**Computed formation energy, maximum zone-centre phonon frequency without LO shift, elastic constant C13 and density for crystals of space group P6_3/mmc**

For 10 crystals of space group P6_3/mmc, the table gives the formation energy, maximum zone-centre phonon frequency without LO shift, elastic constant C13 and density, all calculated in VASP 6.6.1 at the PBEsol level.

```
crystal   formation energy (eV/atom)  max. phonon at Γ, no LO shift (cm⁻¹)  C13 (GPa)  density (g/cm³)
SrMg2                         -0.109                                243.57       14.6            2.477
Li2MgCd                       -0.088                                381.13        9.5            3.010
GaCuS2                        -0.387                                460.36       49.3            4.323
Ti3AlN2                       -1.523                                586.25      115.8            4.706
ScInSe3                       -0.940                                310.79       29.8            5.022
YN                            -1.762                                437.28       71.9            5.102
SrAl2Bi2                      -0.255                                382.43       23.9            5.886
Zr2RuSi                       -0.274                                393.08      124.7            7.047
Nb2SN                         -1.075                                541.12      184.1            7.298
LiTaSe2                       -1.053                                400.53       41.0            8.175
```

At 184.1 GPa, the elastic constant C13 of Nb2SN is the highest elastic constant C13 here. The lowest elastic constant C13 is that of Li2MgCd, at 9.5 GPa. In most cases, the crystals with a higher elastic constant C13 also show a higher maximum zone-centre phonon frequency without LO shift. Zr2RuSi and GaCuS2 go against the trend. With 124.7 GPa against 49.3 GPa, Zr2RuSi has the higher elastic constant C13, yet its maximum zone-centre phonon frequency without LO shift of 393.08 cm⁻¹ is lower than the 460.36 cm⁻¹ of GaCuS2.